Calculated formation energy and density of crystals of space group R-3m that contain sulfur

The table below lists the formation energy and density of 10 crystals of space group R-3m that contain sulfur, all calculated with PBE in VASP.

```
crystal     formation energy (eV/atom)  density (g/cm³)
Mg2Al3InS8                     -1.0763              3.0
TiS                            -1.3398              4.4
KLuS2                          -1.8437              4.6
LiDyS2                         -1.7951              4.7
Zn2SeS                         -0.4307              5.6
Sn7Se5S2                       -0.4229              5.7
In2TeS                         -0.3122              6.0
PbSnS2                         -0.4693              6.2
Cd7Se5S2                       -0.4757              6.5
HgSbS2                         -0.0586              6.7
```

In most of the table, the formation energy grows with the density, so that a higher density tends to come with a higher formation energy. Cd7Se5S2 and Sn7Se5S2 go against this. Although Cd7Se5S2 has the higher density of the two (6.5 g/cm³ and 5.7 g/cm³), its formation energy of -0.4757 eV/atom is lower than the -0.4229 eV/atom of Sn7Se5S2. The formation energy ranges from -1.8437 eV/atom for KLuS2 up to -0.0586 eV/atom for HgSbS2.